The following values of density of states near the Fermi level, formation energy and mean nearest-neighbour distance were obtained by calculation for 11 crystals that contain tantalum. All calculations used PBEsol as implemented in VASP.

| crystal | structure | DOS within 0.2 eV of the Fermi level (states/eV per atom) | formation energy (eV/atom) | mean nearest-neighbour distance (Å) |
|---|---|---|---|---|
| TaNbV4 | F-43m | 1.51 | -0.07 | 2.639 |
| Ta6CuAu | Pm-3 | 1.39 | 0.03 | 2.630 |
| Ta7W | P2/m | 1.14 | -0.01 | 2.798 |
| Ta2Cu3 | I4/mmm | 0.81 | 0.12 | 2.631 |
| Ta3Cd2 | P4/mbm | 0.80 | 0.67 | 2.727 |
| ScTaGa2 | Pmm2 | 0.71 | -0.23 | 2.809 |
| YTaPt2 | Amm2 | 0.59 | -0.76 | 2.748 |
| TiTaGe2 | Cmmm | 0.51 | -0.34 | 2.594 |
| TaVSi2 | Pmm2 | 0.51 | -0.38 | 2.559 |
| TaNb4N5 | I4/mmm | 0.47 | -1.20 | 2.167 |
| Ba2TaBiO6 | P4/mmm | 0.10 | -2.47 | 2.253 |

As a tendency, the crystals whose density of states near the Fermi level is higher also show a higher formation energy. An exception is found in TaNbV4 and Ta3Cd2: the density of states near the Fermi level of TaNbV4 is higher (1.51 states/eV per atom against 0.80 states/eV per atom), but its formation energy of -0.07 eV/atom is lower than the 0.67 eV/atom of Ta3Cd2. The highest density of states near the Fermi level in the table is that of TaNbV4, at 1.51 states/eV per atom, and the lowest is that of Ba2TaBiO6, at 0.10 states/eV per atom.